Below are 10 crystals that contain oxygen with their band gap and density. All values were calculated in CP2K at the PBE level.

```json
[
  {"crystal": "BaSrTa2O6", "structure": "P4/mmm", "band gap (eV)": 0.000, "density (g/cm³)": 8.342},
  {"crystal": "Pb2ClOF", "structure": "Cmme", "band gap (eV)": 2.558, "density (g/cm³)": 7.245},
  {"crystal": "Lu2Pb2O7", "structure": "Fd-3m", "band gap (eV)": 0.982, "density (g/cm³)": 9.555},
  {"crystal": "BaO2", "structure": "I4/mmm", "band gap (eV)": 2.291, "density (g/cm³)": 5.309},
  {"crystal": "PtRhO4", "structure": "Cmmm", "band gap (eV)": 0.000, "density (g/cm³)": 9.075},
  {"crystal": "CsAlO2", "structure": "Fd-3m", "band gap (eV)": 4.277, "density (g/cm³)": 4.596},
  {"crystal": "Ba2WTeO8", "structure": "I-4", "band gap (eV)": 2.827, "density (g/cm³)": 5.583},
  {"crystal": "SrMgMoPbO6", "structure": "I-4", "band gap (eV)": 2.086, "density (g/cm³)": 6.515},
  {"crystal": "CO2", "structure": "C222_1", "band gap (eV)": 6.836, "density (g/cm³)": 2.978},
  {"crystal": "Zr3Hf3N4O6", "structure": "Cm", "band gap (eV)": 2.901, "density (g/cm³)": 7.003}
]
```

- Most crystals with a higher density have a smaller band gap, but the trend is not strict.
- Compare Zr3Hf3N4O6 with BaO2: Zr3Hf3N4O6 has the higher density (7.003 g/cm³ against 5.309 g/cm³) but the larger band gap (2.901 eV against 2.291 eV).
- Pb2ClOF and SrMgMoPbO6 likewise break the pattern. Although the density of Pb2ClOF is higher (7.245 g/cm³ against 6.515 g/cm³), its band gap is larger (2.558 eV against 2.086 eV).
- Range of density: from 2.978 g/cm³ for CO2 up to 9.555 g/cm³ for Lu2Pb2O7.